Using the unnamed code and PBE, we obtained the mean nearest-neighbour distance, lattice parameter b and lattice parameter c of 8 crystals of space group Ibam, listed in the table that follows.

```
crystal,mean nearest-neighbour distance (Å),b (Å),c (Å)
Lu2Ni3Si5,2.38,10.952,5.61
ZnSiO3,1.70,11.009,5.53
NaAlHg2As2,2.69,11.510,7.07
Rb2MnS2,2.82,13.299,6.42
K2TiAs2,2.85,13.489,6.55
K2PbAs2,3.01,13.540,7.27
K2NaAlP2,2.80,14.698,6.32
K2NaAlAs2,2.89,15.109,6.52
```

Of all the entries, K2NaAlAs2 reaches the largest lattice parameter b (15.109 Å), while Lu2Ni3Si5 has the smallest lattice parameter b (10.952 Å). Crystals with a larger mean nearest-neighbour distance tend to have a larger lattice parameter b as well, though not necessarily without exceptions. One exception is given by K2TiAs2 and K2NaAlP2: the mean nearest-neighbour distance is larger for K2TiAs2 (2.85 Å) than for K2NaAlP2 (2.80 Å), while the lattice parameter b is smaller for K2TiAs2 (13.489 Å) than for K2NaAlP2 (14.698 Å). Splitting the table, we find a mean lattice parameter b of 14.209 Å for the 4 crystals that contain potassium and of 11.692 Å for all others.